Band gaps across crystals of space group C2/m that contain nitrogen

We calculate the band gaps of 8 crystals of space group C2/m that contain nitrogen with PBE, running SIESTA 5.4.2, and collect the results in this table. The calculations start from structures already relaxed with LDA. The mean atomic mass column needs only the formula of each crystal, not a calculation.

| crystal | band gap (eV) | mean atomic mass (u) |
|---|---|---|
| ScInBN3 | 0.00 | 35 |
| ScAlInN3 | 2.21 | 38 |
| Sc3AlIn2N6 | 0.90 | 40 |
| Sc2InN3 | 0.83 | 41 |
| HfTi5N6 | 0.00 | 42 |
| ScGaInN3 | 1.51 | 45 |
| YScInN3 | 0.96 | 48 |
| TaMo5N6 | 0.00 | 62 |

The band gap and the mean atomic mass show no clear relation in this table. PBE usually gives band gaps smaller than measured values.